# Calculated maximum atomic spin moments for a set of crystals of three elements

The following table presents the maximum atomic spin moments of 10 crystals of three elements, as calculated with HSEsol using the unnamed plane-wave code. Prior to these calculations, the structures were relaxed with PBEsol. The mean atomic mass requires no calculation of the crystal, since it is fixed by the chemical formula.

<table>
<tr><th>crystal</th><th>structure</th><th>mean atomic mass (u)</th><th>max. spin moment of an atom (μB)</th></tr>
<tr><td>ZrRuN</td><td>P4/nmm</td><td>69</td><td>0.53</td></tr>
<tr><td>MgCu3O4</td><td>P4/mmm</td><td>35</td><td>0.79</td></tr>
<tr><td>Na2OsBr6</td><td>Fm-3m</td><td>80</td><td>1.26</td></tr>
<tr><td>K2OsBr6</td><td>Fm-3m</td><td>83</td><td>1.28</td></tr>
<tr><td>Rb2OsBr6</td><td>Fm-3m</td><td>93</td><td>1.29</td></tr>
<tr><td>Cs2OsBr6</td><td>Fm-3m</td><td>104</td><td>1.29</td></tr>
<tr><td>Ni3TeO6</td><td>R3</td><td>40</td><td>1.69</td></tr>
<tr><td>TaCrN2</td><td>I4mm</td><td>65</td><td>2.69</td></tr>
<tr><td>Cr2CdS4</td><td>spinel</td><td>49</td><td>2.82</td></tr>
<tr><td>CsErSe4</td><td>P4/nbm</td><td>103</td><td>3.00</td></tr>
</table>

Within this table, the mean atomic mass and the maximum atomic spin moment show no clear relation to each other. Cs2OsBr6 and CsErSe4 have nearly the same mean atomic mass, 104 u and 103 u, yet their maximum atomic spin moments differ clearly, at 1.29 μB and 3.00 μB. Of all the entries, CsErSe4 shows the largest maximum atomic spin moment (3.00 μB), while ZrRuN shows the smallest maximum atomic spin moment (0.53 μB).